The table lists minimum optical phonon frequency, Poisson's ratio and volume per atom for 12 crystals that contain antimony. I calculated every value with PBE+D3(BJ), running VASP.

| crystal | structure | min. optical phonon at Γ (cm⁻¹) | Poisson's ratio | volume per atom (Å³) |
|---|---|---|---|---|
| Sb2Te2Se | R3m | 53.7 | 0.241 | 29.5 |
| Sb4Te3Se2S | Cm | 35.5 | 0.245 | 28.3 |
| BiSbSe3 | R3m | 48.8 | 0.240 | 27.2 |
| AgSbBr4 | P2/m | 32.7 | 0.315 | 30.1 |
| InSbI3Cl3 | P3 | 48.6 | 0.277 | 34.4 |
| Sb2Te3 | Pnma | 12.1 | 0.319 | 31.6 |
| Sb2S3 | R-3m | 56.1 | 0.230 | 23.6 |
| Sb2S2IBr | Pmn2_1 | 31.1 | 0.257 | 27.4 |
| Sb2Te2ICl | P3m1 | 22.8 | 0.259 | 32.8 |
| SbI3 | P-31m | 37.1 | 0.264 | 40.5 |
| BiSbI6 | R3 | 35.1 | 0.254 | 41.3 |
| SbAsSe3 | R3m | 57.3 | 0.229 | 24.2 |

The highest Poisson's ratio belongs to Sb2Te3 (0.319), while SbAsSe3 has the lowest (0.229). Where the minimum optical phonon frequency is higher, the Poisson's ratio tends to be lower. InSbI3Cl3 and Sb2S2IBr go the other way. The minimum optical phonon frequency is 48.6 cm⁻¹ for InSbI3Cl3 and 31.1 cm⁻¹ for Sb2S2IBr, so higher for InSbI3Cl3, but the Poisson's ratio of InSbI3Cl3 is higher, 0.277 against 0.257. Averaged over the 4 crystals that contain selenium, the Poisson's ratio comes to 0.239. For the rest it is 0.272.

Whether all of these crystals can be made is not something these calculations tell us. Some are known only on paper.